**The volume per atom and density of crystals that contain selenium**

Here we summarize PBE+D3(BJ) calculations in VASP 6.6.1 of the volume per atom and density for 13 crystals that contain selenium. Note that the mean atomic mass comes from the formula alone, not from the calculations.

```
crystal        structure  volume per atom (Å³)  mean atomic mass (u)  density (g/cm³)
GeSn3Se7S             Pm                  24.4                  84.5             5.75
ScBiTeSe2            R3m                  27.2                 107.9             6.58
Pt3SnSe7S             Pm                  20.9                 107.4             8.53
Ti3ReSe3S5          P3m1                  19.0                  60.6             5.28
Nb3Se2S4              P1                  19.4                  62.8             5.37
Bi4TeSeS4             Cm                  27.4                 117.1             7.09
Bi2As4Te8Se           Cm                  28.7                 121.2             7.02
Bi2Sb2TeSe3S2         Cm                  27.3                 109.0             6.62
Sn4Te5SeS2            Pm                  27.4                 104.7             6.34
ZrHf3Te4Se4           Cm                  26.6                 121.1             7.56
PtWTe2Se2           P3m1                  22.4                 132.0             9.79
TiPt3Se2S6          P3m1                  18.5                  82.0             7.36
HfSn3Se8           P-4m2                  26.0                  97.2             6.22
```

- There is a tendency for the density and the mean atomic mass to rise together, so a higher density usually comes with a higher mean atomic mass.
- The trend does not hold for Pt3SnSe7S and Bi2As4Te8Se. With 8.53 g/cm³ against 7.02 g/cm³, Pt3SnSe7S has the higher density, and still its mean atomic mass, at 107.4 u, is lower than that of Bi2As4Te8Se, at 121.2 u.
- The atoms of Bi2As4Te8Se are heavier, yet it is the less dense of the two. The reason is that they take up more room: 28.7 Å³ per atom against 20.9 Å³ for Pt3SnSe7S.
- The mean density is 8.56 g/cm³ for the 3 crystals that contain platinum and 6.38 g/cm³ for all others.
- The density spans from 5.28 g/cm³ for Ti3ReSe3S5 to 9.79 g/cm³ for PtWTe2Se2.